Below you'll find maximum atomic spin moment and density of states near the Fermi level for 11 crystals that contain cobalt. These are calculated values. I used SIESTA with PBE. I didn't calculate the mean atomic mass. It's taken from the formula of each crystal.

```
crystal     structure  max. spin moment of an atom (μB)  DOS within 0.2 eV of the Fermi level (states/eV per atom)  mean atomic mass (u)
MnTl2CoI6       P-3m1                              4.35                                                      0.736                128.40
Zr2Co3Os         R-3m                              0.40                                                      1.149                 91.58
Co4Ir            C2/m                              1.69                                                      1.370                 85.59
MnCoRu2          Imm2                              2.80                                                      1.174                 79.00
ZrCo        CsCl type                              0.98                                                      0.896                 75.08
MnTl2CoCl6      P-3m1                              4.44                                                      0.695                 73.53
CoNi2Pd          C2/m                              1.83                                                      1.262                 70.68
Co3Ni3Ru2       P-4m2                              1.69                                                      1.299                 69.38
Co2Cu          I4/mcm                              1.71                                                      1.135                 60.47
Fe2Co3Ni3        R-3m                              2.79                                                      1.441                 58.07
Co2B           I4/mcm                              1.08                                                      1.025                 42.89
```

Sorting by maximum atomic spin moment doesn't put the densities of states near the Fermi level in any clear order. The mean maximum atomic spin moment is 3.86 μB for the 3 crystals that contain manganese. For all others it is 1.52 μB.